Volume per atom, formation energy and net spin moment per atom of crystals that contain germanium

The table lists the volume per atom, formation energy and net spin moment per atom of 6 crystals that contain germanium. All values were calculated with PBEsol in VASP.

```
crystal      structure  volume per atom (Å³)  formation energy (eV/atom)  net moment per atom (μB)
MnAgGe          I4/mmm                  15.7                        0.18                      1.03
CrFeSiGe          P2_1                  11.9                       -0.28                      0.33
VNi2Pd3Ge3        Amm2                  13.8                       -0.34                      0.15
Co3Pd3Si2Ge         Pm                  12.7                       -0.42                      0.22
Co6Si5Ge          Pmm2                  11.1                       -0.45                      0.19
TiNi4GeO8        F-43m                  10.0                       -1.44                      0.57
```

The formation energy is highest for MnAgGe, at 0.18 eV/atom, and lowest for TiNi4GeO8, at -1.44 eV/atom. Crystals with a higher formation energy tend to have a larger volume per atom as well. CrFeSiGe and VNi2Pd3Ge3 go against this. Although CrFeSiGe has the higher formation energy of the two (-0.28 eV/atom and -0.34 eV/atom), its volume per atom of 11.9 Å³ is smaller than the 13.8 Å³ of VNi2Pd3Ge3.